# The birefringence and lattice parameter a of crystals of space group P3_121 compared

Consider the 9 crystals of space group P3_121 in the table below, whose birefringence and lattice parameter a have been obtained from PBEsol calculations run in VASP 6.6.1.

```
crystal	birefringence, extraordinary less ordinary index	a (Å)
B2S3	-0.100	5.415
CdF2	0.007	5.278
SiO2	0.009	4.958
AlPO4	0.010	4.987
BPO4	0.017	4.493
ZrO2	0.024	6.197
AlNO4	0.029	4.413
CO2	0.045	4.028
S	0.854	4.436
```

The lattice parameter a is largest for ZrO2, at 6.197 Å, and smallest for CO2, at 4.028 Å. As a rule, though not without exceptions, a larger lattice parameter a goes together with a lower birefringence in this table. ZrO2 and SiO2 go against this tendency. ZrO2 has the larger lattice parameter a (6.197 Å against 4.958 Å), yet its birefringence is higher: 0.024 against 0.009.